The table lists volume per atom, formation energy and density for 8 crystals with the zinc-blende structure that contain nitrogen. All values were calculated with PBEsol in GPAW 26.7.0.

```
crystal  volume per atom (Å³)  formation energy (eV/atom)  density (g/cm³)
WN                       12.3                        0.07             13.3
InN                      15.4                        0.00              6.9
GaN                      11.9                       -0.52              5.9
TaN                      13.1                       -0.78             12.3
NbN                      13.1                       -0.86              6.8
BN                        5.9                       -1.36              3.5
AlN                      10.6                       -1.43              3.2
TiN                      11.8                       -1.53              4.3
```

The volume per atom of InN is 15.4 Å³, the largest here. The volume per atom of BN is 5.9 Å³, the smallest here. Volume per atom and density tend to rise together. Where the volume per atom is larger, the density is mostly higher. An example that breaks the trend is InN, whose volume per atom of 15.4 Å³ is larger than the 12.3 Å³ of WN, but whose density of 6.9 g/cm³ is lower than the 13.3 g/cm³ of WN. Density (g/cm³) = 1.6605 × mean atomic mass (u) / volume per atom (Å³). The series BN 5.9 Å³, AlN 10.6 Å³, GaN 11.9 Å³, InN 15.4 Å³ replaces one element by the next one down its group. The volume per atom increases every time.